Crystals that contain lead and their calculated elastic constant C13, volume per atom, elastic constant C12 and shear modulus

Using MACE 0.3.16 with MACE-MPA-0, the elastic constant C13, volume per atom, elastic constant C12 and shear modulus were calculated for 8 crystals that contain lead, and the results are collected below. Not all of the crystals considered here are necessarily obtainable, as calculations of this kind cannot show this. Some exist only as computed structures.

| crystal | structure | C13 (GPa) | volume per atom (Å³) | C12 (GPa) | shear modulus (GPa) |
|---|---|---|---|---|---|
| CdPbTeSe | R3m | 25.6 | 29.393 | 32.7 | 15 |
| Ge4Pb | I-4m2 | 40.0 | 26.635 | 24.3 | 21 |
| SiGe2Pb | R3m | 33.9 | 26.441 | 31.6 | 19 |
| Mg3Pb2As2O2 | I4/mmm | 36.2 | 19.088 | 62.6 | 31 |
| Ta4SnPbC4 | P3m1 | 74.7 | 16.713 | 133.3 | 23 |
| Ba2Zr3PbO9 | P4/mmm | 86.4 | 15.253 | 90.3 | 79 |
| ScPb2SbO6 | P4/mmm | 86.6 | 13.838 | 97.7 | 79 |
| Si5PbN8 | R-3m | 88.9 | 9.639 | 128.2 | 165 |

The elastic constant C13 ranges from 25.6 GPa for CdPbTeSe to 88.9 GPa for Si5PbN8. Volume per atom and elastic constant C13 broadly run against each other in this set, with a larger volume per atom usually matched by a lower elastic constant C13. The tendency does not hold for Ge4Pb and SiGe2Pb. Although Ge4Pb has a larger volume per atom (26.635 Å³, against 26.441 Å³ for SiGe2Pb), its elastic constant C13 of 40.0 GPa is higher than the 33.9 GPa of SiGe2Pb.